We report here the density and lattice parameter a of 8 crystals of space group P4/nmm that contain gallium, as calculated at the PET-OMAD-S level in UPET. The column for mean atomic mass requires no calculation, since it is fixed by the formula of each crystal.

| crystal | density (g/cm³) | a (Å) | mean atomic mass (u) |
|---|---|---|---|
| BaGa2 | 5.72 | 4.5552 | 92.26 |
| GaInN2 | 7.92 | 3.1722 | 53.14 |
| NaGaSi | 3.23 | 4.1517 | 40.27 |
| CaGaN | 4.42 | 3.5325 | 41.27 |
| CaZn2Ga2 | 5.61 | 4.0902 | 62.06 |
| SrGa2CdPd | 6.98 | 4.4411 | 89.18 |
| Sc4AlGaN6 | 4.75 | 3.1073 | 30.05 |
| Al2GaN3 | 5.28 | 2.9030 | 27.62 |

A higher mean atomic mass is, on the whole, accompanied by a larger lattice parameter a. This tendency is not without exceptions. GaInN2 has a higher mean atomic mass than NaGaSi (53.14 u against 40.27 u), yet its lattice parameter a is smaller (3.1722 Å against 4.1517 Å). The largest lattice parameter a in the table is that of BaGa2 (4.5552 Å), and the smallest is that of Al2GaN3 (2.9030 Å). Of the crystals in the table, 4 contain nitrogen. Their mean lattice parameter a is 3.1787 Å, whereas the remaining crystals average 4.3095 Å.